Calculated effective hole mass, volume per atom and minimum direct gap of crystals that contain scandium

The table below lists the effective hole mass, volume per atom and minimum direct gap of 14 crystals that contain scandium. I calculated all values with r2SCAN+rVV10 in VASP 6.6.1.

```json
[
  {"crystal": "YScGaN3", "structure": "Imm2", "hole mass (mₑ)": 0.5, "volume per atom (Å³)": 11.91, "minimum direct gap (eV)": 2.02},
  {"crystal": "LaScAl2O6", "structure": "P-3m1", "hole mass (mₑ)": 1.7, "volume per atom (Å³)": 11.78, "minimum direct gap (eV)": 4.23},
  {"crystal": "Sc5BN6", "structure": "R32", "hole mass (mₑ)": 0.7, "volume per atom (Å³)": 12.43, "minimum direct gap (eV)": 2.44},
  {"crystal": "ScPbPCl2", "structure": "P-6m2", "hole mass (mₑ)": 1.3, "volume per atom (Å³)": 34.70, "minimum direct gap (eV)": 1.14},
  {"crystal": "ScAlN2", "structure": "R-3m", "hole mass (mₑ)": 0.5, "volume per atom (Å³)": 9.81, "minimum direct gap (eV)": 3.00},
  {"crystal": "ScB2N3", "structure": "Fmm2", "hole mass (mₑ)": 1.1, "volume per atom (Å³)": 9.86, "minimum direct gap (eV)": 2.51},
  {"crystal": "ScSbTeSe2", "structure": "R3m", "hole mass (mₑ)": 0.3, "volume per atom (Å³)": 27.36, "minimum direct gap (eV)": 0.89},
  {"crystal": "ScAlO3", "structure": "cubic perovskite", "hole mass (mₑ)": 0.7, "volume per atom (Å³)": 9.36, "minimum direct gap (eV)": 2.69},
  {"crystal": "ScAgI4", "structure": "P2/m", "hole mass (mₑ)": 0.7, "volume per atom (Å³)": 35.12, "minimum direct gap (eV)": 1.12},
  {"crystal": "ScPbPI2", "structure": "P-6m2", "hole mass (mₑ)": 1.1, "volume per atom (Å³)": 39.38, "minimum direct gap (eV)": 1.14},
  {"crystal": "Sc4GeTe7", "structure": "P-3m1", "hole mass (mₑ)": 0.4, "volume per atom (Å³)": 29.61, "minimum direct gap (eV)": 1.21},
  {"crystal": "Y6ScInN8", "structure": "P2/m", "hole mass (mₑ)": 0.5, "volume per atom (Å³)": 13.92, "minimum direct gap (eV)": 0.87},
  {"crystal": "ScGe2SbTe5", "structure": "P3m1", "hole mass (mₑ)": 0.1, "volume per atom (Å³)": 29.05, "minimum direct gap (eV)": 0.41},
  {"crystal": "ScAlGaN3", "structure": "P3m1", "hole mass (mₑ)": 0.7, "volume per atom (Å³)": 9.66, "minimum direct gap (eV)": 2.43}
]
```

Crystals with a larger volume per atom mostly have a smaller minimum direct gap. Not every pair fits. The minimum direct gap of ScPbPI2 is larger than that of ScGe2SbTe5 (1.14 eV against 0.41 eV), although the volume per atom of ScPbPI2 is larger (39.38 Å³ against 29.05 Å³). With volume per atom values of 11.91 Å³ and 11.78 Å³, YScGaN3 and LaScAl2O6 are hard to tell apart by volume per atom. Their minimum direct gap separates them clearly, 2.02 eV against 4.23 eV.